**Computed band gap, elastic constant C44, longitudinal speed of sound and elastic constant C11 of crystals that contain boron**

Below are 6 crystals that contain boron with their band gap, elastic constant C44, longitudinal speed of sound and elastic constant C11. The values were calculated with HSE06, using the unnamed plane-wave code.

```
crystal           band gap (eV)  C44 (GPa)  longitudinal speed of sound (km/s)  C11 (GPa)
WB (I4_1/amd)              0.00     254.05                               6.579        621
TaB (rock salt)            0.00     136.64                               6.144        599
In3BN4 (P-43m)             0.81     113.88                               6.605        264
AlB2SbP2 (P3m1)            0.99      72.20                               7.575        223
GaB2SbAs2 (P3m1)           1.00      66.30                               6.009        205
AlB2SbAs2 (P3m1)           1.01      63.87                               6.365        202
```

The longitudinal speed of sound does not follow the elastic constant C11 in any clear way in this set. AlB2SbP2 has the highest longitudinal speed of sound in the table (7.575 km/s). The lowest longitudinal speed of sound belongs to GaB2SbAs2 (6.009 km/s).